### Calculated mean nearest-neighbour distance and density for crystals of space group P3m1

The workflow computed mean nearest-neighbour distance and density for 9 crystals of space group P3m1. It used PBE+D3(BJ) as the method and VASP as the program. The results are collected in the following table. The mean atomic mass is fixed by the composition. The calculations play no part in it.

| crystal | mean nearest-neighbour distance (Å) | mean atomic mass (u) | density (g/cm³) |
|---|---|---|---|
| ZnAu2SiH8 | 1.64 | 41.3 | 5.13 |
| GaCuO2 | 1.92 | 41.3 | 5.84 |
| AlGaPN | 2.05 | 35.4 | 3.86 |
| TaNbSb2C4 | 2.10 | 70.7 | 6.66 |
| HfWSe3S | 2.56 | 105.2 | 8.26 |
| W3SnSe7S | 2.59 | 104.6 | 8.42 |
| ZrSn2Se3S3 | 2.64 | 73.5 | 5.15 |
| Mg4I7Br | 2.84 | 88.8 | 4.51 |
| Sb8Se3S | 2.87 | 103.6 | 6.40 |

The mean nearest-neighbour distance is largest for Sb8Se3S (2.87 Å) and smallest for ZnAu2SiH8 (1.64 Å). Sorting by mean nearest-neighbour distance gives a rough picture of the mean atomic mass. Crystals with a larger mean nearest-neighbour distance mostly also have a higher mean atomic mass. Compare Mg4I7Br with HfWSe3S. The mean nearest-neighbour distance is 2.84 Å for Mg4I7Br and 2.56 Å for HfWSe3S, so it is larger for Mg4I7Br. The mean atomic mass is 88.8 u for Mg4I7Br and 105.2 u for HfWSe3S, which is lower for Mg4I7Br.